The density of states near the Fermi level and distance to the site's neighbours of point defects in crystals that contain oxygen as calculated

For 16 point defects in crystals that contain oxygen, the following table gives the density of states near the Fermi level and distance to the site's neighbours. These values come from calculations with PBEsol, carried out in the unnamed code.

| crystal | crystal structure | defect | DOS within 0.4 eV of the Fermi level (states/eV per atom) | mean distance to neighbours (Å) |
|---|---|---|---|---|
| BaNb4O6 | P4/mmm | Ca-doped, cell of 44 atoms | 0.27 | 2.88 |
| SrCuO2 | Cmcm | K-doped, cell of 32 atoms | 0.16 | 2.71 |
| La3GaO | Pm-3m | B-doped, cell of 40 atoms | 0.68 | 2.53 |
| Ti2O3 | R-3c | Pb-doped, cell of 40 atoms | 0.54 | 2.39 |
| Mg2Mo3O8 | P6_3mc | Bi-doped, cell of 26 atoms | 0.22 | 2.26 |
| Ca3NbO4 | Pm-3m | Lu-doped, cell of 32 atoms | 0.39 | 2.25 |
| BaRuO3 | P6_3mc | 16.7% F | 0.53 | 2.16 |
| LaCuO3 | R-3c | Cl-doped, cell of 40 atoms | 0.28 | 2.16 |
| Ba2YCu3O7 | Pmmm | 16.7% In | 0.20 | 2.08 |
| Ti2O | CdI2 type | 5.56% N | 0.44 | 2.07 |
| Hf2WMoO10 | Cm | 5% N | 0.13 | 2.07 |
| VO2 | P4_2/mnm | Sn-doped, cell of 24 atoms | 0.48 | 2.05 |
| Sr2TiMoO6 | I4/m | Fe-doped, cell of 40 atoms | 0.29 | 2.02 |
| VWO4 | Cmmm | N-doped, cell of 24 atoms | 0.51 | 1.89 |
| Cu4O3 | I4_1/amd | 8.33% N | 0.40 | 1.86 |
| SrRuO3 | Cmcm | 8.33% N | 0.58 | 1.86 |

The two ends of the table in density of states near the Fermi level are B-doped La3GaO, with 0.68 states/eV per atom, and Hf2WMoO10 with 5% N, with 0.13 states/eV per atom, the former having the highest density of states near the Fermi level and the latter the lowest density of states near the Fermi level. In this table, the density of states near the Fermi level and the distance to the site's neighbours show no clear relation to each other. Averaged over the 3 crystals that contain molybdenum, the density of states near the Fermi level comes to 0.21 states/eV per atom. The remaining crystals give a mean of 0.42 states/eV per atom.